Here we look at 12 crystals that contain oxygen. Their band gaps were calculated with PBE in GPAW 26.7.0 with local orbitals and are given in the table. The crystal structures had been relaxed with LDA before these calculations. Unlike the other columns, the mean atomic mass is not calculated here but taken from the formula.

| crystal | band gap (eV) | mean atomic mass (u) |
|---|---|---|
| CdO (zinc blende) | 0.000 | 64.20 |
| TaPb2BiO6 (Fm-3m) | 0.410 | 90.03 |
| BaSrTi2O6 (Cm) | 1.890 | 41.67 |
| Ba2SrCaTi4O12 (Imm2) | 1.954 | 39.29 |
| BaCaTi2O6 (Amm2) | 2.018 | 36.91 |
| Si3SnO8 (R3m) | 3.428 | 27.58 |
| Li2TaNbO6 (C2/m) | 3.555 | 38.37 |
| Li2TaNbO6 (C2) | 3.587 | 38.37 |
| Li2TaNbO6 (C2/c) | 3.591 | 38.37 |
| ZrHfO4 (P2_1/c) | 3.638 | 55.62 |
| Si2N2O (Cmc2_1) | 5.369 | 20.04 |
| SiO2 (C222_1) | 6.380 | 20.03 |

SiO2 has the largest band gap here, 6.380 eV, while CdO has the smallest band gap, 0.000 eV. Crystals with a larger band gap mostly have a lower mean atomic mass. The tendency does not hold everywhere. Compare ZrHfO4 and BaCaTi2O6: the band gap is 3.638 eV for ZrHfO4 and 2.018 eV for BaCaTi2O6, while the mean atomic mass is 55.62 u for ZrHfO4 and 36.91 u for BaCaTi2O6, so the mean atomic mass of ZrHfO4 is higher. Among the crystals that contain silicon, 3 in all, the mean band gap is 5.059 eV, while the remaining crystals average 2.294 eV.

With PBE, calculated band gaps tend to come out smaller than the measured values.